## Calculated density and longitudinal speed of sound of crystals of three elements

Here we compare 12 crystals of three elements in terms of their density and longitudinal speed of sound. The values were computed with PET-OMat-S, using UPET 0.3.1. The mean atomic mass is included for reference. It comes from the formula, not from the calculations.

\begin{tabular}{lrrr}
\hline
crystal & density (g/cm³) & mean atomic mass (u) & longitudinal speed of sound (km/s) \\
\hline
KMnO2 (I-42d) & 3.29 & 31.51 & 4.75 \\
SrGaSi (Pmna) & 4.25 & 61.81 & 4.52 \\
VAlO3 (cubic perovskite) & 4.33 & 25.18 & 8.51 \\
CoRuSi4 (R-3m) & 5.37 & 45.39 & 6.38 \\
NbBiSe4 (Cm) & 5.90 & 102.96 & 1.94 \\
MnSnO3 (R3c) & 5.98 & 44.33 & 6.40 \\
CdPb3S4 (R-3m) & 7.05 & 107.78 & 3.41 \\
TiMo2N3 (P-6m2) & 7.81 & 46.96 & 8.39 \\
Pb4Te3Se (P4/mmm) & 7.84 & 161.32 & 2.76 \\
MnFeNi6 (Fm-3m) & 8.62 & 57.87 & 5.99 \\
PtPb3P2 (P1) & 9.18 & 146.44 & 2.78 \\
MgTiPt2 (P4/mmm) & 12.11 & 115.58 & 4.01 \\
\hline
\end{tabular}

As a rule, crystals with a higher longitudinal speed of sound tend to have a lower mean atomic mass, though the tendency is not strict. One exception is TiMo2N3: its longitudinal speed of sound of 8.39 km/s is higher than that of KMnO2 (4.75 km/s), but its mean atomic mass, 46.96 u, is higher than the 31.51 u of KMnO2. Likewise, PtPb3P2 and NbBiSe4 do not follow the general pattern: the longitudinal speed of sound is higher for PtPb3P2 (2.78 km/s) than for NbBiSe4 (1.94 km/s), while the mean atomic mass is higher for PtPb3P2 (146.44 u) than for NbBiSe4 (102.96 u). The 3 crystals that contain lead have a mean longitudinal speed of sound of 2.98 km/s, the others one of 5.65 km/s.